Distance to the site's neighbours and change in volume per atom of point defects in crystals that contain germanium

Data: distance to the site's neighbours and change in volume per atom of 9 point defects in crystals that contain germanium, each value calculated in GPAW with PBEsol.

| crystal | crystal structure | defect | mean distance to neighbours (Å) | change in volume (%) |
|---|---|---|---|---|
| GeSn | Pm | 6.25% P | 2.556 | −0.3 |
| Ge | P6_3/mmc | 3.12% Al, +2.4% biaxial strain in the (0001) plane | 2.500 | 0.3 |
| Si5Ge2C3 | Cm | 6.67% Ga | 2.005 | 0.5 |
| Si3Ge2Sn | P3m1 | P-doped, +1% biaxial strain in the (0001) plane, cell of 24 atoms | 2.382 | −1.2 |
| Si5Ge6Sn | P3m1 | P-doped, cell of 48 atoms | 2.363 | −0.5 |
| Si3Ge | P2/m | P-doped, cell of 32 atoms | 2.344 | −0.5 |
| SiGe3 | Cm | In-doped, cell of 36 atoms | 2.551 | 1.0 |
| MoGe2 | Pnma | 12.5% W | 2.663 | 0.1 |
| Si2GeSnC2 | P3m1 | 8.33% Ga | 2.342 | −0.2 |

The largest change in volume per atom belongs to In-doped SiGe3 (1.0 %), the smallest change in volume per atom to P-doped Si3Ge2Sn (−1.2 %). The distance to the site's neighbours does not follow the change in volume per atom in any evident way in this table.